**Current results on band gap on the k-point mesh and net spin moment per atom for crystals that contain nickel**

The table below lists the band gap on the k-point mesh and net spin moment per atom I have calculated so far for 8 crystals that contain nickel, using r2SCAN in VASP 6.6.1. All structures were relaxed beforehand with PBE+U, and I kept them fixed for the calculations reported here. Gaps under 0.1 eV are given as zero.

| crystal | gap on the k-point mesh (eV) | net moment per atom (μB) |
|---|---|---|
| Rb2KNi2F7 (I4/mmm) | 3.2 | 0.000 |
| BaNi2B2O7 (Cmcm) | 1.4 | 0.000 |
| KZr2NiF11 (P-1) | 3.2 | 0.133 |
| Ta2Cd2NiO8 (C2/c) | 2.6 | 0.154 |
| Ca3TiNiO6 (R-3c) | 2.3 | 0.182 |
| NaTiNi2F10 (Fdd2) | 0.0 | 0.214 |
| Lu2VNiO6 (P2_1/c) | 0.5 | 0.300 |
| LaCo4Ni3O12 (Im-3) | 0.0 | 0.541 |

As far as I can see, the band gap on the k-point mesh tends to run against the net spin moment per atom: where the net spin moment per atom is larger, the band gap on the k-point mesh is usually smaller. The trend fails for Ta2Cd2NiO8 and BaNi2B2O7. Ta2Cd2NiO8 leads in net spin moment per atom, 0.154 μB to 0.000 μB, and yet its band gap on the k-point mesh of 2.6 eV is larger than the 1.4 eV of BaNi2B2O7.